Calculations with RPBE in GPAW gave the densities of states near the Fermi level of 8 crystals that contain copper, which are listed here. The crystal structures had been relaxed beforehand with PBEsol. The column of mean atomic mass follows from composition alone.

```
crystal            DOS within 0.2 eV of the Fermi level (states/eV per atom)  mean atomic mass (u)
CuIr2 (I4/mcm)                                                          1.36                   149
NiCuSn8 (C222)                                                          0.38                   107
CuAgPdSb (P3m1)                                                         0.39                   100
InCuAgPd (P3m1)                                                         0.35                    98
HfTiCu2Ge2 (I4mm)                                                       0.32                    83
ZrCuSiAs (P4/nmm)                                                       0.18                    64
Cu3P (P-3m1)                                                            0.25                    55
Al3NiCu (P3m1)                                                          0.20                    41
```

In most cases, a higher density of states near the Fermi level goes with a higher mean atomic mass. The tendency does not hold for CuAgPdSb and NiCuSn8. Although CuAgPdSb has the higher density of states near the Fermi level, 0.39 states/eV per atom compared with 0.38 states/eV per atom, its mean atomic mass of 100 u is lower than the 107 u of NiCuSn8.